**Effective hole mass and band gap calculated for crystals that contain germanium**

The following table gives the effective hole mass and band gap of 7 crystals that contain germanium, as calculated in CP2K with PBE. Structural relaxation was done in advance with rVV10, and these calculations start from the relaxed structures. No calculation was needed for the mean atomic mass, since it follows from the formula.

```
crystal       structure  hole mass (mₑ)  band gap (eV)  mean atomic mass (u)
Ge4PbTe4S           R3m            0.26           0.54                 104.0
Ge4SnTe4S           R3m            0.23           0.46                  95.2
Ge6Sn2TeSe6S         Cm            0.43           0.74                  81.7
GeSnBi2Sb2S8        R3m            0.71           0.57                  79.2
HfGe3Sn2O9         P4mm            1.70           1.47                  51.9
MgHfGe2O5          P3m1            4.49           0.66                  47.6
HfTi2Ge3O9         P4mm            0.74           1.53                  42.4
```

In most cases, a higher mean atomic mass goes together with a smaller effective hole mass. One exception: Ge4PbTe4S has a higher mean atomic mass than Ge4SnTe4S (104.0 u against 95.2 u), while the effective hole mass of Ge4PbTe4S is larger (0.26 mₑ against 0.23 mₑ). Averaged over the 4 crystals that contain sulfur, the effective hole mass is 0.41 mₑ, compared with 2.31 mₑ for the rest. The largest effective hole mass in the table belongs to MgHfGe2O5 (4.49 mₑ), and the smallest belongs to Ge4SnTe4S (0.23 mₑ).